**A comparison of crystals of space group P3m1 by c-axis lattice thermal conductivity at 300 K and lattice parameter a**

My calculations with PET-MAD-S 1.6+D3(BJ) in UPET 0.3.1 gave the c-axis lattice thermal conductivity at 300 K and lattice parameter a of the 17 crystals of space group P3m1 shown in the table.

| crystal | c-axis lattice thermal conductivity at 300 K (W/(m K)) | a (Å) |
|---|---|---|
| BiTeI | 0.70 | 4.3411 |
| Al2GaP3 | 39.17 | 3.8469 |
| AsTeI | 1.10 | 4.0432 |
| MgZnSeS | 12.49 | 3.9728 |
| Al2InP3 | 19.74 | 3.9518 |
| GaAlP2 | 49.39 | 3.8358 |
| MgCdSe2 | 7.19 | 4.2542 |
| Al2BP3 | 46.49 | 3.6355 |
| MgZnSe2 | 14.18 | 4.0776 |
| In6As5P | 20.38 | 4.2576 |
| MgCdTe2 | 4.66 | 4.5732 |
| Al6As5P | 41.76 | 3.9651 |
| MgCdS2 | 10.41 | 4.0712 |
| Ga6As5P | 22.57 | 3.9474 |
| AlBP2 | 66.49 | 3.4847 |
| AlInP2 | 28.42 | 3.9929 |
| SbTeI | 0.78 | 4.2631 |

As far as I can see, the c-axis lattice thermal conductivity at 300 K tends to be lower where the lattice parameter a is larger, with some exceptions. For In6As5P and AsTeI, the relation is reversed. The lattice parameter a of In6As5P is larger (4.2576 Å against 4.0432 Å), but its c-axis lattice thermal conductivity at 300 K is higher (20.38 W/(m K) against 1.10 W/(m K)). MgZnSeS and Al6As5P have nearly the same lattice parameter a (3.9728 Å and 3.9651 Å), but their c-axis lattice thermal conductivities at 300 K are clearly different, at 12.49 W/(m K) and 41.76 W/(m K). At the top of the range for c-axis lattice thermal conductivity at 300 K is AlBP2 with 66.49 W/(m K), and at the bottom is BiTeI with 0.70 W/(m K).